### Calculated effective hole mass and band gap of crystals that contain tellurium

I calculated the effective hole mass and band gap of 6 crystals that contain tellurium with PBEsol+U, running VASP, and set out the values in the table below. The geometries come from an earlier relaxation with PBEsol.

| crystal | structure | hole mass (mₑ) | band gap (eV) |
|---|---|---|---|
| Zn5Te3Se2 | R3m | 0.254 | 0.849 |
| Zn5Te4Se | I-4 | 0.216 | 1.403 |
| Zn4Te2SeS | Amm2 | 0.248 | 0.848 |
| MgZnHgTe3 | Imm2 | 0.178 | 0.735 |
| MgZnCd2Te2Se2 | P1 | 0.238 | 1.121 |
| MgZnCd2Te4 | I-4 | 0.231 | 1.258 |

I have looked for a pattern linking effective hole mass and band gap in these data and found none that is clear.